Table of Young's modulus and lattice parameter a for crystals with the zinc-blende structure

Each of the 16 crystals with the zinc-blende structure in the table has its Young's modulus and lattice parameter a listed, as calculated with PBE+D3(BJ) in CP2K.

```
crystal  Young's modulus (GPa)  a (Å)
AlN                        306   4.36
GaN                        256   4.54
ZnO                        102   4.60
InN                        134   5.04
SnC                        213   5.08
AlP                        123   5.45
GaP                        130   5.46
AgS                          6   5.63
AlAs                       104   5.68
CdS                         44   5.89
InP                         80   5.91
CdSe                        38   6.14
AlSb                        76   6.16
AgBr                         5   6.22
CdTe                        34   6.53
InBi                        37   6.78
```

The Young's modulus ranges from 5 GPa for AgBr up to 306 GPa for AlN. In most pairs, the crystal with the higher Young's modulus has the smaller lattice parameter a. An exception appears with AlSb (Young's modulus 76 GPa, lattice parameter a 6.16 Å) and AgS (Young's modulus 6 GPa, lattice parameter a 5.63 Å): the crystal with the higher Young's modulus, AlSb, has the larger lattice parameter a.